This section treats 10 crystals that contain oxygen. The table gives their static permittivity, birefringence, electronic permittivity and Poisson's ratio, each computed with PBEsol in VASP.

```
crystal	static relative permittivity	birefringence, extraordinary less ordinary index	electronic relative permittivity	Poisson's ratio
BaSrTiSnO6 (F-43m)	41.87	0.0000	5.1	0.249
Na2O (antifluorite)	7.25	0.0000	3.2	0.229
LuVO4 (I4_1/amd)	11.87	0.1962	4.5	0.334
Al2CuAgO4 (P-6m2)	10.11	-0.2450	5.8	0.323
MgHfO3 (R32)	15.03	0.0399	4.0	0.298
Mg4TiSiO8 (P3m1)	8.65	0.0574	3.2	0.289
NaBO2 (I-42d)	8.24	-0.0051	2.8	0.247
ScIn3O6 (R3)	14.38	-0.0688	4.8	0.328
Ba2ScNbO6 (Fm-3m)	51.52	0.0000	5.3	0.245
LaYP2O8 (I-4m2)	10.03	0.1138	3.4	0.340
```

On the whole, the static permittivity grows with the electronic permittivity, although the trend admits exceptions. Compare Al2CuAgO4 with MgHfO3. The electronic permittivity of Al2CuAgO4 is higher (5.8 against 4.0), while its static permittivity is lower (10.11 against 15.03). For the static permittivity, Ba2ScNbO6 marks the upper end of the table at 51.52, and Na2O marks the lower end at 7.25.